Comparing crystals of space group Pc by volume per atom and band gap

For 9 crystals of space group Pc, the table gives the volume per atom and band gap as calculated with r2SCAN. The calculations were run in the unnamed code. No calculation is involved in the mean atomic mass, which is obtained from the formula.

\begin{tabular}{lrrr}
\hline
crystal & volume per atom (Å³) & band gap (eV) & mean atomic mass (u) \\
\hline
Mg2SiGeN4 & 11.15 & 4.058 & 25.67 \\
AlGaGeO5 & 11.78 & 3.820 & 31.17 \\
TaAsP4O10 & 14.37 & 2.195 & 33.73 \\
TaSbP4O10 & 14.60 & 2.057 & 36.66 \\
TaBiP4O10 & 14.76 & 1.657 & 42.11 \\
ZrHfS4 & 20.00 & 1.349 & 66.33 \\
TaNbP2 & 15.85 & 0.000 & 83.95 \\
Si3Ge3Sn2 & 24.59 & 0.000 & 67.45 \\
Nb2AsP & 16.77 & 0.000 & 72.93 \\
\hline
\end{tabular}

Of the crystals in the table, Si3Ge3Sn2 has the largest volume per atom, at 24.59 Å³, and Mg2SiGeN4 has the smallest, at 11.15 Å³. The band gap mostly runs against the volume per atom, so that a larger volume per atom tends to come with a smaller band gap. One exception is ZrHfS4 compared with TaNbP2: its volume per atom is larger, 20.00 Å³ against 15.85 Å³, but its band gap of 1.349 eV is larger than the 0.000 eV of TaNbP2. In the series TaAsP4O10 14.37 Å³, TaSbP4O10 14.60 Å³, TaBiP4O10 14.76 Å³, only one element changes, moving down a group of the periodic table, and the volume per atom rises at each step. Whether each of these crystals can be made is not something these calculations show, and some exist only on paper.